### Progress table: density and net spin moment per atom of crystals of space group P6_3mc

Below are the density and net spin moment per atom for 6 crystals of space group P6_3mc. I obtained every value from PBEsol calculations run in VASP.

| crystal | density (g/cm³) | net moment per atom (μB) |
|---|---|---|
| MgCu4O5 | 5.280 | 0.0 |
| CeAuSn | 10.537 | 0.3 |
| TiSn | 5.927 | 0.4 |
| NdAgSn | 8.361 | 1.1 |
| NbMnFe4 | 8.652 | 1.3 |
| DyAuSn | 11.531 | 1.6 |

As far as I can see, the net spin moment per atom tends to follow the density: where the density is higher, the net spin moment per atom is usually larger too. I note an exception in CeAuSn compared with NdAgSn: its density is higher (10.537 g/cm³ versus 8.361 g/cm³), while its net spin moment per atom is smaller (0.3 μB versus 1.1 μB). Of the crystals in the table, DyAuSn has the highest density (11.531 g/cm³) and MgCu4O5 the lowest density (5.280 g/cm³).